A table of minimum direct gap and electron affinity for films with (100) faces

Here we look at 7 films with (100) faces. Their minimum direct gap and electron affinity, as listed below, are results of calculations with r2SCAN+D4, performed in VASP 6.6.1. All structures had been relaxed beforehand, using PBE.

\begin{tabular}{lrrrr}
\hline
crystal & crystal structure & film & minimum direct gap (eV) & electron affinity (eV) \\
\hline
Cd2HgTe3(100) & I-4m2 & 9.4 Å & 1.338 & 4.1 \\
CaMgH4(100) & P2\_1/m & 11.5 Å & 3.373 & 3.0 \\
LaCuSO(100) & P4/nmm & 8.0 Å & 2.087 & 2.2 \\
Zn4HgTeSe4(100) & Imm2 & 4.2 Å & 1.993 & 3.7 \\
Li2SO4(100) & P2\_1/c & 8.1 Å & 6.605 & 1.0 \\
Al5As2P3(100) & – & 8 Å, As at the surface & 1.708 & 4.2 \\
Al5SbAsP3(100) & – & 8 Å, Sb at the surface & 1.535 & 4.2 \\
\hline
\end{tabular}

Among these crystals, the minimum direct gap is largest for Li2SO4(100) and smallest for Cd2HgTe3(100), with values of 6.605 eV and 1.338 eV respectively. Broadly speaking, the minimum direct gap decreases as the electron affinity increases in this set, so that a larger electron affinity generally means a smaller minimum direct gap. The trend does not hold for Al5As2P3(100) and Cd2HgTe3(100). Although the electron affinity of Al5As2P3(100) is larger (4.2 eV compared with 4.1 eV), its minimum direct gap of 1.708 eV is larger than the 1.338 eV of Cd2HgTe3(100).